Crystals of space group Cm, with calculated formation energy and band gap

The table below lists the formation energy and band gap of 9 crystals of space group Cm, all calculated with r2SCAN in VASP 6.6.1.

```
crystal        formation energy (eV/atom)  band gap (eV)
Li3AlGa2Se3S3                     -1.0584            1.2
InCdAgSe3                         -0.5881            0.2
Ni7PdSi8                          -0.4636            0.0
Al3GaIn2As3N3                     -0.4142            0.0
Cu4GeSnTe6                        -0.1508            0.0
Ni3Ag2Sn2                          0.0794            0.0
MgGe2SnSb4                         0.1270            0.0
TaNb5Bi6                           0.3021            0.0
Si3Ge2Sn3PbC3                      0.5141            0.0
```

There is a general tendency for the formation energy to decrease as the band gap increases, with some departures from it. A mean formation energy of 0.1424 eV/atom is found for the 4 crystals that contain tin, against -0.4444 eV/atom for all other entries.